Set: 15 films that contain bismuth. Quantities: mean nearest-neighbour distance and minimum direct gap. Source: PBEsol calculations in VASP 6.6.1.

| crystal | crystal structure | film | mean nearest-neighbour distance (Å) | minimum direct gap (eV) |
|---|---|---|---|---|
| Bi2Sb2Te5Se(010) | Cm | 6.4 Å | 2.86 | 0.2 |
| Li3Bi(0001) | P6_3/mmc | 4.2 Å | 2.66 | 0.9 |
| BaAgBi(11-20) | P6_3/mmc | 9.8 Å | 2.99 | 0.3 |
| SrBi2O6(11-20) | P-31m | 8.4 Å | 2.11 | 0.8 |
| NaBiF6(001) | Fm-3m | 4.3 Å | 2.05 | 3.2 |
| Bi2Sb2Te3Se3(010) | C2/m | 4.2 Å | 2.69 | 1.3 |
| CaMg2Bi2(11-20) | P-3m1 | 7.1 Å | 2.94 | 0.4 |
| BiVO4(001) | I4_1/a | 5.8 Å | 1.81 | 2.7 |
| InBi(110) | zinc blende | 9.5 Å | 2.90 | 0.2 |
| Al2Ga4BiSbP4(11-20) | – | 8 Å, Bi at the surface | 2.39 | 1.2 |
| BiSI(010) | Pnma | 6.2 Å | 2.71 | 1.5 |
| BiSbSe3(010) | Cc | 11.2 Å | 2.68 | 0.9 |
| LaNiBi(110) | half-Heusler | 4.7 Å | 2.51 | 0.6 |
| GaInBiSb(11-20) | R3m | 9.1 Å | 2.73 | 0.5 |
| Lu2BiP(11-20) | R-3m | 4.0 Å | 2.69 | 0.9 |

In most cases, where the minimum direct gap is larger, the mean nearest-neighbour distance is smaller. The trend fails for BiSI(010) against SrBi2O6(11-20). Minimum direct gap: 1.5 eV and 0.8 eV. Mean nearest-neighbour distance: 2.71 Å and 2.11 Å. The mean nearest-neighbour distance of BiSI(010) is larger despite the larger minimum direct gap. Top of the range in mean nearest-neighbour distance: BaAgBi(11-20), 2.99 Å. Bottom: BiVO4(001), 1.81 Å.